This table holds formation energy, Debye temperature and Young's modulus for 13 crystals that contain tin, each obtained from PET-OMat-S calculations run in UPET.

| crystal | formation energy (eV/atom) | elastic Debye temperature (K) | Young's modulus (GPa) |
|---|---|---|---|
| V2GeSnH2 (Pmm2) | -0.047 | 471 | 183.1 |
| Ti2V2Si3Sn (Pm) | -0.358 | 455 | 162.3 |
| Cr6GeSn (P-3m1) | 0.179 | 410 | 176.2 |
| AlFe2Sn (P-3m1) | 0.010 | 400 | 167.7 |
| TiMo2SnS8 (C2/m) | -0.663 | 299 | 62.3 |
| SiGe3Sn3C (R3m) | 0.329 | 282 | 81.5 |
| Zn2GeSnAs4 (Aem2) | -0.142 | 271 | 74.7 |
| Ni2Cu3AgSn2 (Pmm2) | 0.009 | 251 | 85.4 |
| ScTaSn2 (Pmn2_1) | -0.070 | 214 | 76.2 |
| NiCu2Ag3Sn2 (Amm2) | 0.049 | 211 | 66.0 |
| Cu2AgSn (Amm2) | 0.048 | 208 | 61.3 |
| Y2MgAu2Sn (P3m1) | -0.696 | 189 | 58.8 |
| NiAu3Sn4 (P2/m) | -0.196 | 171 | 59.1 |

- Of all entries, V2GeSnH2 reaches the highest Debye temperature (471 K), while NiAu3Sn4 has the lowest (171 K).
- The Young's modulus and the Debye temperature tend to increase together across the table.
- The trend breaks for Ni2Cu3AgSn2 and TiMo2SnS8. Although the Young's modulus of Ni2Cu3AgSn2 is higher, at 85.4 GPa against 62.3 GPa, its Debye temperature of 251 K is lower than the 299 K of TiMo2SnS8.
- Mean Debye temperature: 211 K for the 3 entries that contain nickel, 320 K for the rest.